The table below lists the minimum direct gap, mean nearest-neighbour distance and energy above the bulk of 16 sheets that contain tungsten, calculated with PBE+D3(BJ) in GPAW.

```
crystal            form  minimum direct gap (eV)  mean nearest-neighbour distance (Å)  energy above the bulk (J/m²)
ZnWO4      single layer                    3.683                               1.8565                          0.36
WS3            2 layers                    1.068                               2.2065                          0.42
WMoO4          3 layers                    1.464                               2.0300                          0.49
WO2            2 layers                    1.709                               2.0464                          0.51
WMo3S8     single layer                    1.772                               2.4031                          0.53
W2Mo2SeS7  single layer                    1.716                               2.4143                          0.54
W2MoS6     single layer                    1.818                               2.4062                          0.54
W3TeS5     single layer                    1.802                               2.4442                          0.54
WS2        single layer                    1.926                               2.4109                          0.55
NbReWS6        2 layers                    1.307                               2.4015                          0.56
WMoS4          4 layers                    1.526                               2.4032                          0.56
W3Se2S4    single layer                    1.854                               2.4367                          0.57
W4TeS7         2 layers                    1.114                               2.4343                          0.57
WMo3Se7S       2 layers                    1.367                               2.4956                          0.58
WMoSe3S        2 layers                    1.289                               2.4689                          0.59
W4Se3S5        2 layers                    1.378                               2.4392                          0.61
```

Of the crystals listed, W4Se3S5 has the highest energy above the bulk (0.61 J/m²) and ZnWO4 the lowest (0.36 J/m²). The energy above the bulk and the mean nearest-neighbour distance broadly move together: crystals with a higher energy above the bulk mostly show a larger mean nearest-neighbour distance. For NbReWS6 and W2Mo2SeS7 the pattern is reversed: NbReWS6 has the higher energy above the bulk (0.56 J/m² vs 0.54 J/m²) but the smaller mean nearest-neighbour distance (2.4015 Å vs 2.4143 Å). The mean energy above the bulk is 0.55 J/m² among the 13 crystals that contain sulfur and 0.45 J/m² among the rest.